Calculations with PET-OMat-S in UPET gave the density and lattice parameter a of the 6 crystals of space group P6mm listed here. The column of mean atomic masses was obtained from the formulas, not from the calculations.

```
crystal      mean atomic mass (u)  density (g/cm³)   a (Å)
YHf3Mn3Ge6                     94              8.8  5.6421
HfCo6SiGe5                     71              9.1  5.0133
ZrCo6SiGe5                     64              8.2  5.0257
TiCo6SiGe5                     61              7.9  4.9867
NbCo6Si3Ge3                    58              7.7  4.9503
KW3O9                          57              6.4  7.5189
```

The mean atomic mass of a crystal here gave no useful indication of its lattice parameter a. The mean atomic mass was almost equal for NbCo6Si3Ge3 (58 u) and KW3O9 (57 u), whereas the lattice parameter a was distinctly different (4.9503 Å and 7.5189 Å).